# Computed product of resistivity and mean free path, Drude plasma energy and volume per atom of crystals of two elements

The calculations covered 10 crystals of two elements. They were done in VASP 6.6.1 with PBE. The table records the product of resistivity and mean free path, Drude plasma energy and volume per atom for each.

```
crystal	resistivity × mean free path (×10⁻¹⁶ Ω m²)	Drude plasma energy (eV)	volume per atom (Å³)
LaAg (CsCl type)	11.2	4.854	28.12
LiMg5 (P-62m)	12.5	6.172	22.20
Ti5Al (P-62m)	17.4	2.620	16.94
MnS (rock salt)	10.7	5.222	16.55
TaAl3 (Imm2)	11.5	6.043	16.42
AgPt3 (Cu3Au type)	6.9	6.355	15.95
TiAl3 (Cu3Au type)	9.3	5.894	15.75
CuPd3 (Cu3Au type)	6.2	6.535	14.54
TiRu3 (Immm)	7.9	5.154	14.33
RuOs (C2/m)	5.5	7.978	14.02
```

We saw a tendency in the table. Where the product of resistivity and mean free path was larger, the volume per atom was mostly larger too. Ti5Al went against this. Its product of resistivity and mean free path was larger than that of LaAg (17.4 ×10⁻¹⁶ Ω m² against 11.2 ×10⁻¹⁶ Ω m²). Yet its volume per atom was smaller: 16.94 Å³ against 28.12 Å³. The volume per atom ranged from 14.02 Å³ for RuOs to 28.12 Å³ for LaAg.

PBE tends to overestimate volumes a little. The densities are then a little too low.